The table lists the formation energy and product of resistivity and mean free path of 7 crystals of two elements, calculated with PBEsol in VASP 6.6.1.

| crystal | structure | formation energy (eV/atom) | resistivity × mean free path (×10⁻¹⁶ Ω m²) |
|---|---|---|---|
| Pd3Ru | Imm2 | 0.172 | 8.0 |
| PtGe2 | Pnnm | -0.381 | 17.1 |
| Be5Cd | R32 | 0.293 | 23.0 |
| InAg | P3m1 | 0.050 | 9.3 |
| Al3Ni | R-3m | -0.238 | 11.3 |
| InSb | CsCl type | 0.089 | 6.8 |
| TaN | zinc blende | -0.815 | 8.8 |

The formation energy shows no obvious dependence on the product of resistivity and mean free path across the table. In terms of formation energy, Be5Cd comes top with 0.293 eV/atom and TaN bottom with -0.815 eV/atom.